Table of mean nearest-neighbour distance, density and formation energy, crystals that contain bromine

The table gives mean nearest-neighbour distance, density and formation energy of 18 crystals that contain bromine. These are calculated values, obtained with PET-MAD-S 1.6+D3(BJ) in UPET 0.3.1. The calculations do not give the mean atomic mass. The formula fixes it.

| crystal | mean nearest-neighbour distance (Å) | density (g/cm³) | mean atomic mass (u) | formation energy (eV/atom) |
|---|---|---|---|---|
| SnH22C16Br6N2F2 (P-1) | 1.3271 | 2.41 | 17.93 | -0.3544 |
| SnAs2H22C16Br6F2 (P-1) | 1.3855 | 2.47 | 20.41 | -0.2770 |
| Ti3Br2Cl4F6 (C2/m) | 2.0768 | 2.67 | 37.28 | -2.6647 |
| Li2BrCl (Fd-3m) | 2.6015 | 2.97 | 32.31 | -2.0222 |
| LiBr (wurtzite) | 2.5050 | 2.98 | 43.42 | -1.8927 |
| LiBrF (I4/mmm) | 1.9910 | 3.42 | 35.28 | -1.9254 |
| Mg2SnBr6 (C2/m) | 2.7054 | 4.08 | 71.86 | -1.5808 |
| CsBrF (I4/mmm) | 2.5859 | 4.22 | 77.27 | -2.1144 |
| LiSbBr2F2 (Pmn2_1) | 2.2050 | 4.36 | 54.42 | -1.9224 |
| Cs2SnBr6 (Fm-3m) | 2.8884 | 4.56 | 95.99 | -1.6553 |
| Cs2Pb2Br5Cl (I4/mmm) | 3.1459 | 4.60 | 111.52 | -1.6787 |
| CdBrCl (Cm) | 2.6826 | 4.69 | 75.92 | -1.3294 |
| LiSbBr4 (R-3m) | 2.8284 | 4.69 | 74.72 | -0.8741 |
| NbBr4 (C2/m) | 2.5337 | 4.74 | 82.50 | -1.2708 |
| LaBr3 (P6_3/m) | 3.1027 | 5.10 | 94.66 | -2.5274 |
| MgPb2Br6 (P-31m) | 2.7731 | 5.29 | 102.01 | -1.4019 |
| Sn2BrN (Pmn2_1) | 2.3807 | 6.08 | 82.83 | -0.2159 |
| BiSBr (Pnma) | 2.7442 | 6.46 | 106.98 | -0.8028 |

Crystals with a larger mean nearest-neighbour distance mostly have a higher mean atomic mass as well. Compare Mg2SnBr6 and Sn2BrN. Mean nearest-neighbour distance: 2.7054 Å and 2.3807 Å. Mean atomic mass: 71.86 u and 82.83 u. So Mg2SnBr6 has the larger mean nearest-neighbour distance but the lower mean atomic mass. Cs2Pb2Br5Cl has the largest mean nearest-neighbour distance in the table, at 3.1459 Å. SnH22C16Br6N2F2 has the smallest, at 1.3271 Å.